For 10 point defects in crystals that contain calcium, the change in volume per atom and distance to the site's neighbours were calculated with PET-OMAD-S, using UPET 0.3.1, and are given in the following table.

```
crystal	crystal structure	defect	change in volume (%)	mean distance to neighbours (Å)
NaCaBO3	C2/c	16.7% Cl	20.532	1.9380
CaN2	I4/mmm	P-doped, cell of 24 atoms	4.502	1.6034
CaIn2Si2	P4mm	8.33% Pb	1.234	3.1775
CaLi2ZrAs4	P4mm	12.5% Mg	0.968	2.6876
CaNiGeH	P4/nmm	25% Ga	0.091	2.3517
Ca3Au3Sb2P	P-6	16.7% S	0.050	3.0000
CaSi2	R-3m	As-doped, cell of 48 atoms	-0.140	2.4665
SrCaMg4	P6_3mc	4.17% Cd	-0.962	3.0682
Sr5Ca3	I4/mmm	Zr-doped, cell of 32 atoms	-2.940	3.8682
CaPbBi2	P4/mmm	25% Ag	-3.385	3.3789
```

- The change in volume per atom ranges from -3.385 % for CaPbBi2 with 25% Ag to 20.532 % for NaCaBO3 with 16.7% Cl.
- The change in volume per atom and the distance to the site's neighbours tend to move in opposite directions across the table.
- The tendency does not hold for CaIn2Si2 with 8.33% Pb and As-doped CaSi2. With a change in volume per atom of 1.234 %, CaIn2Si2 with 8.33% Pb exceeds As-doped CaSi2 (-0.140 %), but the distance to the site's neighbours of CaIn2Si2 with 8.33% Pb, 3.1775 Å, is larger than that of As-doped CaSi2, 2.4665 Å.